Table of band gap, volume per atom and maximum zone-centre phonon frequency without LO shift for crystals of space group R3m

This page collects the band gap, volume per atom and maximum zone-centre phonon frequency without LO shift of 11 crystals of space group R3m, as calculated with PBEsol in VASP.

| crystal | band gap (eV) | volume per atom (Å³) | max. phonon at Γ, no LO shift (cm⁻¹) |
|---|---|---|---|
| AlB4N5 | 2.57 | 6.7 | 1246 |
| KNaNb2O6 | 2.16 | 12.6 | 909 |
| ZnBe3Se4 | 2.03 | 18.3 | 560 |
| ZnAlGaO4 | 1.89 | 10.3 | 725 |
| NaBiSeS | 1.24 | 24.9 | 223 |
| AlB4P4N | 0.96 | 11.5 | 893 |
| AlB4As4N | 0.64 | 13.2 | 889 |
| In2O3 | 0.51 | 13.5 | 593 |
| Si3C | 0.00 | 14.1 | 706 |
| Hg5Te2Se2S | 0.00 | 30.5 | 239 |
| AlB4Sb4N | 0.00 | 16.7 | 839 |

A larger volume per atom tends to go with a lower maximum zone-centre phonon frequency without LO shift, although not in every case. Comparing KNaNb2O6 and ZnAlGaO4 shows an exception. The volume per atom is larger for KNaNb2O6 (12.6 Å³) than for ZnAlGaO4 (10.3 Å³). The maximum zone-centre phonon frequency without LO shift, however, is higher for KNaNb2O6 (909 cm⁻¹) than for ZnAlGaO4 (725 cm⁻¹). The maximum zone-centre phonon frequency without LO shift is highest for AlB4N5 and lowest for NaBiSeS, at 1246 cm⁻¹ and 223 cm⁻¹ respectively.